Table of minimum direct gap, longitudinal speed of sound and elastic constant C11 for crystals of four elements

Below are the minimum direct gap, longitudinal speed of sound and elastic constant C11 of 16 crystals of four elements, all computed with PBE using VASP.

```
crystal             minimum direct gap (eV)  longitudinal speed of sound (km/s)  C11 (GPa)
Si5GeSnC5 (R3)                        2.187                                 8.8        355
YSc2AlN4 (P4/mmm)                     0.219                                 8.8        354
HfAl2SnO6 (P4/mmm)                    2.237                                 7.0        338
YSc2In2N5 (I4mm)                      0.658                                 7.1        336
YSc2GaN4 (P4/mmm)                     0.298                                 8.0        331
TaAlPb2O6 (P4/mmm)                    1.561                                 5.7        327
Li2NbSbO6 (R-3)                       3.131                                 7.4        266
Ba2YNbO6 (Fm-3m)                      3.019                                 6.4        265
Sr2HfPbO6 (Fm-3m)                     2.292                                 5.6        261
Zn5Te2SeS2 (I-4m2)                    0.910                                 4.3         98
MgZn3Te2S2 (P3m1)                     0.497                                 4.3         83
NaLi4Ag3S4 (P-43m)                    1.076                                 4.3         74
SrIn2SbP (P6_3mc)                     0.357                                 3.8         72
K2NaYF6 (Fm-3m)                       6.286                                 4.6         72
CdPb2Te2Se (P-3m1)                    0.710                                 3.0         68
KAg2PS4 (I-42m)                       2.036                                 3.8         62
```

The highest elastic constant C11 belongs to Si5GeSnC5 at 355 GPa, the lowest elastic constant C11 to KAg2PS4 at 62 GPa. On the whole, the longitudinal speed of sound is higher where the elastic constant C11 is higher. Not all crystals follow this. HfAl2SnO6 has a higher elastic constant C11 than YSc2GaN4 (338 GPa against 331 GPa) but a lower longitudinal speed of sound (7.0 km/s against 8.0 km/s). A further exception: with 98 GPa against 72 GPa, Zn5Te2SeS2 has a higher elastic constant C11 than K2NaYF6, yet a lower longitudinal speed of sound (4.3 km/s against 4.6 km/s). The 4 crystals that contain sulfur have a mean elastic constant C11 of 79 GPa, the others one of 254 GPa.